What follows is a table of mean nearest-neighbour distance, density, elastic constant C11 and elastic constant C33 for 9 crystals that contain oxygen, computed with PET-OMat-S in UPET.

| crystal | structure | mean nearest-neighbour distance (Å) | density (g/cm³) | C11 (GPa) | C33 (GPa) |
|---|---|---|---|---|---|
| Li2TaPO6 | R3 | 1.80 | 5.9 | 326.3 | 350.5 |
| Li2MnCo3O8 | R3m | 1.90 | 4.5 | 237.2 | 170.9 |
| GeO2 | P4_2/mnm | 1.90 | 5.9 | 192.3 | 492.5 |
| Mn2AlAgO4 | I-42m | 1.94 | 4.7 | 146.6 | 112.6 |
| ScAl2BiO6 | P-3m1 | 1.95 | 5.7 | 237.1 | 273.4 |
| CdCo2O3 | I-4m2 | 2.04 | 5.6 | 169.9 | 122.5 |
| YV3O6 | R3 | 2.05 | 4.9 | 269.4 | 221.1 |
| Sr2ZnOsO6 | P4/mmm | 2.11 | 6.7 | 159.1 | 252.8 |
| Na6MnO4 | P6_3mc | 2.22 | 2.7 | 77.1 | 77.2 |

The elastic constant C33 is highest for GeO2 (492.5 GPa) and lowest for Na6MnO4 (77.2 GPa). On the whole, the density goes up with the elastic constant C33: where the elastic constant C33 is higher, the density is mostly higher too. An example that does not fit is Li2TaPO6, whose elastic constant C33 of 350.5 GPa is higher than the 252.8 GPa of Sr2ZnOsO6, while its density, at 5.9 g/cm³, is lower than the 6.7 g/cm³ of Sr2ZnOsO6. Among the 3 crystals that contain manganese, the elastic constant C33 averages 120.2 GPa, while the other crystals average 285.5 GPa.